Below are the band gaps of 7 crystals that contain silicon. These were computed, not measured. We used GLLB-SC as run in GPAW. We did not relax the structures here. That had been done earlier with r2SCAN. We did not calculate the mean atomic mass. We read it off the chemical formula.

| crystal | mean atomic mass (u) | band gap (eV) |
|---|---|---|
| Na2Si2O5 (Ccc2) | 20.24 | 8.761 |
| Si9Pb (I-4) | 46.00 | 0.871 |
| Mg2SiSnN4 (C2) | 31.43 | 4.087 |
| Mg2SiO4 (Pnma) | 20.10 | 8.596 |
| SiGeO4 (Pmma) | 27.45 | 7.238 |
| TiSiGeO6 (P2) | 27.18 | 6.838 |
| ZrHfTiSiO8 (P2) | 39.47 | 4.878 |

Mean atomic mass and band gap tended to move in opposite directions. A higher mean atomic mass usually came with a smaller band gap. The tendency failed for Na2Si2O5 and Mg2SiO4. Na2Si2O5 had a higher mean atomic mass (20.24 u against 20.10 u). But its band gap of 8.761 eV was larger than the 8.596 eV of Mg2SiO4.